Minimum direct gap and electron affinity across films with (010) faces

Below are calculated values of the minimum direct gap and electron affinity for 15 films with (010) faces. The method throughout was r2SCAN, run in the unnamed plane-wave code. These runs used structures relaxed previously with PBE.

| crystal | crystal structure | film | minimum direct gap (eV) | electron affinity (eV) |
|---|---|---|---|---|
| Nb2Se3(010) | P2_1/m | 3.4 Å | 0.2 | 4.65 |
| BaAu2PbO4(010) | C2/m | 7.6 Å | 0.3 | 4.67 |
| Al2AsP(010) | Cm | 6.0 Å | 0.6 | 5.07 |
| Ge2BiSbTe5(010) | Cm | 12.3 Å | 0.7 | 4.05 |
| GaIn2Sb2As(010) | Cm | 6.7 Å | 0.9 | 4.38 |
| Ga3InN4(010) | Cm | 5.0 Å | 1.1 | 4.53 |
| Al2Ga3SbAs4(010) | Imm2 | 4.1 Å | 1.4 | 3.76 |
| K2NaAlAs2(010) | Ibam | 22.7 Å | 1.4 | 0.85 |
| Sc3Al2N5(010) | Immm | 4.4 Å | 1.7 | 2.27 |
| TaAlN2O(010) | Cc | 6.1 Å | 1.7 | 3.46 |
| K2Au2GeSe4(010) | Fddd | 10.5 Å | 1.8 | 3.59 |
| Mg2ZnCdO4(010) | Cm | 5.1 Å | 2.2 | 3.62 |
| Zn4Te2SeS(010) | Cm | 10.4 Å | 2.2 | 3.52 |
| Ta2O5(010) | Pmmn | 13.1 Å | 2.6 | 4.36 |
| ZrO2(010) | P2_1/c | 5.2 Å | 2.7 | 1.34 |

Of the crystals listed, ZrO2(010) has the largest minimum direct gap, at 2.7 eV, whilst Nb2Se3(010) has the smallest, at 0.2 eV. By and large, the electron affinity falls as the minimum direct gap rises. Crystals whose minimum direct gap is larger tend to have an electron affinity that is smaller. Ta2O5(010) goes against this: its minimum direct gap is larger than that of K2NaAlAs2(010) (2.6 eV against 1.4 eV), yet its electron affinity is larger (4.36 eV against 0.85 eV). Of the crystals listed, 5 contain oxygen. Their mean minimum direct gap is 1.9 eV, whilst the others come to 1.2 eV.